We have now calculated the lattice parameter a and elastic constant C12 for 14 crystals with the cubic Laves structure, using PBEsol in Quantum ESPRESSO, and the results are collected in the table.

| crystal | a (Å) | C12 (GPa) |
|---|---|---|
| NaAg2 | 7.86 | 44.46 |
| LiPt2 | 7.34 | 120.31 |
| BaPd2 | 7.92 | 76.34 |
| ZrW2 | 7.58 | 176.50 |
| LaIr2 | 7.64 | 157.03 |
| SrAl2 | 8.19 | 26.56 |
| LaPt2 | 7.74 | 128.72 |
| ZrMo2 | 7.53 | 168.63 |
| HfIr2 | 7.32 | 207.16 |
| LaAl2 | 8.06 | 34.21 |
| SrPd2 | 7.78 | 78.21 |
| ZrV2 | 7.25 | 138.97 |
| CaPd2 | 7.61 | 88.14 |
| ScNi2 | 6.81 | 125.19 |

At the top end of the elastic constant C12 column is HfIr2 (207.16 GPa), and at the bottom end is SrAl2 (26.56 GPa). As a rough rule here, the larger the lattice parameter a, the lower the elastic constant C12. ZrW2 and ScNi2 go against this. The lattice parameter a of ZrW2 is larger (7.58 Å versus 6.81 Å), but its elastic constant C12, 176.50 GPa, is higher than the 125.19 GPa of ScNi2. A further exception is LaIr2 compared with LiPt2. Although the lattice parameter a of LaIr2 is larger (7.64 Å versus 7.34 Å), its elastic constant C12 is higher (157.03 GPa versus 120.31 GPa). The 3 crystals that contain zirconium have a mean elastic constant C12 of 161.37 GPa, compared with 98.76 GPa for the rest.